Calculated data: minimum direct gaps of 15 crystals of space group Cmmm that contain oxygen. Method: r2SCAN. Program: GPAW 26.7.0. The crystal structures come from an earlier relaxation with PBE. The mean atomic mass is not a calculated result. It follows from the formula.

| crystal | minimum direct gap (eV) | mean atomic mass (u) |
|---|---|---|
| SiGeO4 | 3.42 | 27 |
| TaBiO4 | 2.18 | 76 |
| LuTaO4 | 3.14 | 70 |
| Ba3ZrTi2O9 | 2.56 | 50 |
| Hf3GeO8 | 2.92 | 61 |
| HfSnO4 | 2.82 | 60 |
| TiGeO4 | 1.63 | 31 |
| GeSnO4 | 1.25 | 43 |
| SnTeO4 | 1.99 | 52 |
| HfPbO4 | 1.19 | 75 |
| ScTaO4 | 3.03 | 48 |
| ZrGeO4 | 1.80 | 38 |
| ZrHfO4 | 4.12 | 56 |
| HfTeO4 | 2.02 | 62 |
| TaInO4 | 2.92 | 60 |

There is no clear link between minimum direct gap and mean atomic mass here.